The data set covers 12 films with (110) faces. Their electron affinity, surface energy, minimum direct gap and mean nearest-neighbour distance are computed values, from PBEsol calculations run in VASP 6.6.1.

\begin{tabular}{lrrrrrr}
\hline
crystal & crystal structure & film & electron affinity (eV) & surface energy (J/m²) & minimum direct gap (eV) & mean nearest-neighbour distance (Å) \\
\hline
Si2N2O(110) & Cmc2\_1 & 9.4 Å & 3.1 & 1.947 & 3.836 & 1.66 \\
AlN(110) & zinc blende & 4.6 Å & 3.6 & 2.528 & 2.086 & 1.82 \\
NaC(110) & I4\_1/acd & 9.5 Å & 1.6 & 0.455 & 3.270 & 1.89 \\
GaN(110) & zinc blende & 9.5 Å & 4.2 & 1.947 & 1.661 & 1.90 \\
Mg4ZnO5(110) & I4/mmm & 4.2 Å & 2.5 & 0.954 & 2.879 & 2.10 \\
MgZnO2(110) & P4/mmm & 10.6 Å & 3.3 & 0.867 & 2.659 & 2.11 \\
CsRbPt3S4(110) & Fmm2 & 5.5 Å & 3.2 & 0.804 & 0.309 & 2.49 \\
In2AsP(110) & I-42d & 8.4 Å & 4.0 & 0.599 & 1.050 & 2.55 \\
PtI2(110) & P2\_1/c & 10.3 Å & 4.8 & 0.237 & 0.612 & 2.59 \\
CdSe(110) & rock salt & 4.0 Å & 4.3 & 0.402 & 0.834 & 2.59 \\
BaO(110) & rock salt & 5.9 Å & 1.6 & 1.041 & 0.938 & 2.66 \\
Cs2SnCl6(110) & Fm-3m & 11.0 Å & 4.5 & 0.097 & 2.672 & 2.69 \\
\hline
\end{tabular}

In most cases, the entries with a higher surface energy are those with a smaller mean nearest-neighbour distance. The trend does not hold for BaO(110) and NaC(110). Although BaO(110) has the higher surface energy of the two (1.041 J/m² versus 0.455 J/m²), its mean nearest-neighbour distance of 2.66 Å is larger than that of NaC(110) (1.89 Å). Of the crystals listed, Cs2SnCl6(110) has the lowest surface energy (0.097 J/m²) and AlN(110) the highest (2.528 J/m²). The 3 crystals that contain nitrogen have a mean surface energy of 2.141 J/m². For the remaining entries the mean is 0.606 J/m².